# Volume per atom and minimum optical phonon frequency of crystals with the antifluorite structure

The volume per atom and minimum optical phonon frequency shown for these 10 crystals with the antifluorite structure are calculated values, obtained with PBE in SIESTA.

| crystal | volume per atom (Å³) | min. optical phonon at Γ (cm⁻¹) |
|---|---|---|
| Co2P | 11.49 | 294.52 |
| Al2Pt | 17.76 | 218.53 |
| Ir2Sb | 18.75 | 150.75 |
| Al2Au | 18.85 | 219.99 |
| Hf2Ni | 19.70 | 150.82 |
| In2Pt | 22.94 | 125.88 |
| Mg2Pb | 27.91 | 161.97 |
| In2Cd | 28.47 | 80.95 |
| Mg2Bi | 31.08 | 146.67 |
| Ca2Sn | 36.06 | 137.29 |

Of all the crystals listed, Ca2Sn has the largest volume per atom (36.06 Å³) and Co2P the smallest volume per atom (11.49 Å³). Where the volume per atom is larger, the minimum optical phonon frequency is usually lower. One pair that goes against it is Mg2Pb and Ir2Sb. Although Mg2Pb has the larger volume per atom, 27.91 Å³ compared with 18.75 Å³, its minimum optical phonon frequency of 161.97 cm⁻¹ is higher than the 150.75 cm⁻¹ of Ir2Sb.